## A table of mean nearest-neighbour distance, shear modulus and transverse speed of sound for crystals that contain copper

Here, 9 crystals that contain copper are listed with their mean nearest-neighbour distance, shear modulus and transverse speed of sound. Each value was computed with r2SCAN in the unnamed plane-wave code.

| crystal | structure | mean nearest-neighbour distance (Å) | shear modulus (GPa) | transverse speed of sound (km/s) |
|---|---|---|---|---|
| Cu3AgO2 | R-3m | 1.89 | 9.4 | 1.203 |
| Cu2BrCl | P-4m2 | 2.35 | 10.6 | 1.482 |
| Cu4Br3Cl | P-43m | 2.37 | 11.0 | 1.478 |
| Ba2NaCu2AgO4 | P-1 | 2.04 | 14.6 | 1.631 |
| Cu2GeSe3 | Cm | 2.38 | 17.6 | 1.783 |
| Ga2CuAgTe3Se | P1 | 2.53 | 22.7 | 1.974 |
| BaSrCu2Ge6 | Amm2 | 2.67 | 37.8 | 2.439 |
| Ga4Cu2P2SeS3 | C2 | 2.32 | 42.3 | 3.058 |
| Sc3CoCu2 | P-3m1 | 2.71 | 44.4 | 2.847 |

- The highest transverse speed of sound in the table belongs to Ga4Cu2P2SeS3 (3.058 km/s). The lowest transverse speed of sound belongs to Cu3AgO2 (1.203 km/s).
- When the shear modulus is higher, the transverse speed of sound is usually higher too.
- Comparing Cu4Br3Cl and Cu2BrCl shows an exception. The shear modulus is higher for Cu4Br3Cl (11.0 GPa) than for Cu2BrCl (10.6 GPa). The transverse speed of sound, however, is lower for Cu4Br3Cl (1.478 km/s) than for Cu2BrCl (1.482 km/s).
- The 3 crystals that contain silver have a mean transverse speed of sound of 1.603 km/s. The other crystals have a mean transverse speed of sound of 2.181 km/s.